The table lists the density and mean nearest-neighbour distance of 11 crystals of two elements, calculated with LDA in SIESTA.

```
crystal   structure  density (g/cm³)  mean nearest-neighbour distance (Å)
BiCl3     ReO3 type              3.4                                2.681
ZnAu      CsCl type             14.6                                2.685
SiC3          P-4m2              3.4                                1.683
WSi2         I4/mmm             10.1                                2.586
CoNi2     CdI2 type              9.7                                2.410
LiGa3    Cu3Au type              5.8                                2.798
WO2          rutile             11.1                                1.955
TiCu        WC type              7.0                                2.604
Li3Sb      P6_3/mmc              3.2                                2.646
Ga2Ru        P4/mmm              8.2                                2.514
Ni2Cu3         C2/m              9.7                                2.444
```

Of the crystals in the table, ZnAu has the highest density (14.6 g/cm³) and Li3Sb has the lowest density (3.2 g/cm³). No clear connection between the density and the mean nearest-neighbour distance can be read from this table.